Crystals that contain tellurium: net spin moments per atom

The table lists net spin moments per atom for 13 crystals that contain tellurium, calculated with LDA (VWN) in FLEUR. The crystal structures used here had been relaxed beforehand with rev-vdW-DF2. The mean atomic mass is not a result of the calculations, but follows directly from the chemical formula.

```json
[
  {"crystal": "Mn2Ge2TeSe3", "structure": "Pm", "mean atomic mass (u)": 77.5, "net moment per atom (μB)": 1.18},
  {"crystal": "Mn2TeSeS2", "structure": "P2/m", "mean atomic mass (u)": 63.4, "net moment per atom (μB)": 0.88},
  {"crystal": "MnTe2", "structure": "P6_3/mmc", "mean atomic mass (u)": 103.4, "net moment per atom (μB)": 0.80},
  {"crystal": "MnGeBi2Te5", "structure": "P3m1", "mean atomic mass (u)": 131.5, "net moment per atom (μB)": 0.56},
  {"crystal": "Sc2MnGeTe5", "structure": "P3m1", "mean atomic mass (u)": 95.1, "net moment per atom (μB)": 0.54},
  {"crystal": "Mo2GePbTe6", "structure": "R3", "mean atomic mass (u)": 123.7, "net moment per atom (μB)": 0.39},
  {"crystal": "MnTeS", "structure": "P-6m2", "mean atomic mass (u)": 71.5, "net moment per atom (μB)": 0.38},
  {"crystal": "VTeSe", "structure": "P-3m1", "mean atomic mass (u)": 85.8, "net moment per atom (μB)": 0.26},
  {"crystal": "VTe2", "structure": "P6_3/mmc", "mean atomic mass (u)": 102.0, "net moment per atom (μB)": 0.25},
  {"crystal": "Cr2TeSe", "structure": "P4mm", "mean atomic mass (u)": 77.6, "net moment per atom (μB)": 0.10},
  {"crystal": "VMoTeSe2S", "structure": "P3m1", "mean atomic mass (u)": 77.4, "net moment per atom (μB)": 0.10},
  {"crystal": "FeCuTeSe", "structure": "Pmm2", "mean atomic mass (u)": 81.5, "net moment per atom (μB)": 0.00},
  {"crystal": "ReMoTeSe3", "structure": "P3m1", "mean atomic mass (u)": 107.8, "net moment per atom (μB)": 0.00}
]
```

With mean atomic masses of 103.4 u and 102.0 u, MnTe2 and VTe2 are almost alike in this respect, but the net spin moment per atom is 0.80 μB for MnTe2 and 0.25 μB for VTe2. Knowing the mean atomic mass of a crystal in this set says little about its net spin moment per atom. Of the crystals in the table, 6 contain manganese. Their mean net spin moment per atom is 0.72 μB, against 0.16 μB for the others.